**Crystals of space group Pm-3n, with density and lattice parameter a**

Below are 6 crystals of space group Pm-3n, each with its density and lattice parameter a as calculated with rVV10 in VASP.

```
crystal	density (g/cm³)	a (Å)
Ti3Ag	6.1	5.155
Ti3Cu	5.5	5.010
V3Ga	6.7	4.801
V3Ge	6.8	4.792
Cr3Pt	11.3	4.696
V3Ni	6.8	4.689
```

- Crystals with a higher density mostly have a smaller lattice parameter a.
- Compare Ti3Ag and Ti3Cu. The density of Ti3Ag is higher, 6.1 g/cm³ against 5.5 g/cm³, but its lattice parameter a is larger: 5.155 Å against 5.010 Å.
- The lattice parameter a ranges from 4.689 Å for V3Ni up to 5.155 Å for Ti3Ag.
- Split the table: 3 crystals contain vanadium. Their mean lattice parameter a is 4.761 Å, against 4.954 Å for the rest.